For 6 crystals of space group Cc, the band gaps were calculated with RPBE. The calculations were run in SIESTA 5.4.2, and the results are collected in the table. The crystal structures had been relaxed with PBEsol before these calculations. Mean atomic masses are taken from the formulas and are not results of the calculations.

```
crystal,band gap (eV),mean atomic mass (u)
In2AuSb3,0.000,132
In2SeS2,0.181,75
VNiBiO6,0.209,46
VNiSbO6,0.453,36
VNiAsO6,1.050,31
AlInO3,2.433,38
```

Among the listed crystals, the band gap is largest for AlInO3, at 2.433 eV, and smallest for In2AuSb3, at 0.000 eV. In general, the band gap is smaller where the mean atomic mass is higher. This does not hold for every pair. AlInO3 has a higher mean atomic mass than VNiSbO6 (38 u against 36 u), but a larger band gap (2.433 eV against 0.453 eV). Down the group, the band gap is found to decrease at each step (VNiAsO6 1.050 eV, VNiSbO6 0.453 eV, VNiBiO6 0.209 eV).